# Table of formation energy and volume per atom for crystals that contain carbon

I ran PBEsol calculations in the unnamed code for 19 crystals that contain carbon. The table gives their formation energy and volume per atom. The mean atomic mass is not a result of the calculations. It follows from the formula.

\begin{tabular}{lrrrr}
\hline
crystal & structure & mean atomic mass (u) & formation energy (eV/atom) & volume per atom (Å³) \\
\hline
Al2Os6C & P4/mmm & 134.15 & 0.27 & 13.38 \\
Nb2SeC & Imm2 & 69.20 & -0.48 & 14.21 \\
YCN & C2/m & 38.31 & -0.59 & 13.74 \\
Ti3SiCN3 & P4mm & 28.21 & -1.24 & 9.13 \\
SnCO4 & C2/m & 32.45 & -1.11 & 13.23 \\
Mg2FeNi4RhC2 & I4/mmm & 46.62 & -0.17 & 11.03 \\
V3Al2WC2 & P3m1 & 51.83 & -0.47 & 12.06 \\
Zr2TiC3 & P-3m1 & 44.39 & -0.88 & 11.80 \\
TiNb2WC4 & P3m1 & 58.20 & -0.06 & 12.34 \\
TaWC2 & P3m1 & 97.20 & 0.31 & 13.15 \\
Ta5C3 & P6\_3/mcm & 117.60 & 0.04 & 12.28 \\
AlInSn4C2 & P-6m2 & 80.08 & 0.64 & 19.36 \\
Hf4C3O & R-3m & 95.75 & -1.43 & 12.15 \\
Si5SnC2 & Cm & 35.39 & 0.19 & 15.03 \\
TiMoC2 & P3m1 & 41.96 & -0.10 & 11.53 \\
Ta5VC6 & P-3m1 & 85.65 & -0.64 & 10.60 \\
Si5GeC4 & P3m1 & 26.11 & -0.02 & 12.32 \\
SnC7 & P3m1 & 25.35 & 0.89 & 7.81 \\
NbAlWC & P6\_3mc & 78.93 & -0.33 & 13.65 \\
\hline
\end{tabular}

I see no clear relation between volume per atom and formation energy in this table. SnC7 has the highest formation energy in the table, at 0.89 eV/atom. Hf4C3O has the lowest, at -1.43 eV/atom.